### Crystals that contain cobalt: calculated transverse speed of sound, elastic constant C12 and shear modulus

The following table gives calculated values of transverse speed of sound, elastic constant C12 and shear modulus for 8 crystals that contain cobalt. The calculations were carried out in UPET 0.3.1 at the PET-OMat-S level.

| crystal | transverse speed of sound (km/s) | C12 (GPa) | shear modulus (GPa) |
|---|---|---|---|
| Nb2CoNi2Si4 (P3m1) | 2.929 | 124 | 51.02 |
| Co2PCl (P-4m2) | 2.348 | 40 | 28.61 |
| Fe3Co2Pt (P4/mmm) | 2.634 | 139 | 74.94 |
| YCoAgB2 (I-4m2) | 3.226 | 133 | 74.94 |
| Ta2Co9W (R3m) | 3.107 | 164 | 121.37 |
| CoNi6Pt (P4/mmm) | 2.873 | 164 | 90.62 |
| Co4W (I4/m) | 3.016 | 134 | 109.68 |
| Co6NiAg (P-6m2) | 2.822 | 132 | 73.34 |

On the whole, the shear modulus is higher where the elastic constant C12 is higher, even if not every pair of crystals follows this pattern. One pair that departs from this trend is Fe3Co2Pt and Co4W. Although the elastic constant C12 of Fe3Co2Pt is higher (139 GPa compared with 134 GPa), its shear modulus of 74.94 GPa is lower than the 109.68 GPa found for Co4W.